This table holds calculated maximum zone-centre phonon frequency without LO shift and Young's modulus for 7 crystals that contain nickel. I ran the calculations in the unnamed code at the PBEsol level.

```
crystal      structure  max. phonon at Γ, no LO shift (cm⁻¹)  Young's modulus (GPa)
TaNi            P4/nmm                                   226                  231.7
Al4CoNiRu2      I4/mmm                                   375                  279.2
Al3Ni2Rh        P4/mmm                                   377                  232.0
Al5Co2NiIr2       P2/m                                   415                  267.6
NbNi2Si2        I4/mmm                                   552                  229.6
TaNi2Si2        I4/mmm                                   562                  223.0
ZnBe6Ni           R-3m                                   581                  200.5
```

No crystal here has a Young's modulus above that of Al4CoNiRu2 (279.2 GPa) or below that of ZnBe6Ni (200.5 GPa). Where the Young's modulus is higher, the maximum zone-centre phonon frequency without LO shift tends to be lower. I note Al5Co2NiIr2 and TaNi as one departure from the rule. The Young's modulus of Al5Co2NiIr2 (267.6 GPa) is higher than that of TaNi (231.7 GPa), and still its maximum zone-centre phonon frequency without LO shift, 415 cm⁻¹, is higher than 226 cm⁻¹. In Young's modulus, TaNi and NbNi2Si2 are almost equal, at 231.7 GPa and 229.6 GPa. In maximum zone-centre phonon frequency without LO shift they are not, at 226 cm⁻¹ and 552 cm⁻¹.